## Volume per atom and minimum direct gap for a set of crystals that contain lead

Listed below are 9 crystals that contain lead. For each, the volume per atom and minimum direct gap were obtained by calculation with r2SCAN in VASP 6.6.1.

| crystal | structure | volume per atom (Å³) | minimum direct gap (eV) |
|---|---|---|---|
| Cs2CdPbBr6 | P4/mmm | 38.089 | 2.5 |
| Na6PbO5 | I4mm | 13.654 | 1.8 |
| Cs4SnPb3Br12 | Im-3m | 41.288 | 1.6 |
| CaZrHfPbO6 | F-43m | 13.956 | 3.7 |
| PbCl2 | rutile | 33.589 | 3.6 |
| PbCl2 | Pnma | 26.596 | 4.4 |
| ZnPbSeS | P3m1 | 27.676 | 1.3 |
| Ti2GePbO6 | P4mm | 13.242 | 2.7 |
| NbAlPb2O6 | Pmm2 | 12.306 | 1.9 |

A relation between the volume per atom and the minimum direct gap is not apparent from these data. With respect to the minimum direct gap, the extremes are PbCl2 (Pnma) at 4.4 eV and ZnPbSeS at 1.3 eV.